Band gaps: results for crystals that contain arsenic

This table holds band gaps for 7 crystals that contain arsenic. The calculations used GLLB-SC as implemented in GPAW. All crystal structures had been relaxed with PBEsol before these calculations. Unlike the other columns, the mean atomic mass follows directly from the formula.

```
crystal      structure  mean atomic mass (u)  band gap (eV)
AlGa3In2As6       P31m                  76.3            0.5
RuAs2             Pnnm                  83.6            0.6
CaGa2As2        P2_1/c                  65.9            1.7
OsAsS           P2_1/c                  99.1            1.8
K3As          P6_3/mmc                  48.1            2.1
Al3In5AsP7          Cm                  59.2            2.3
Li2NbAsO6           R3                  27.8            5.4
```

In most cases, the crystal with the higher mean atomic mass has the smaller band gap. The trend fails for OsAsS and AlGa3In2As6. OsAsS has the higher mean atomic mass of the two, 99.1 u against 76.3 u. Still, its band gap is larger, at 1.8 eV against 0.5 eV. In band gap, AlGa3In2As6 sits at the bottom with 0.5 eV. Li2NbAsO6 sits at the top with 5.4 eV.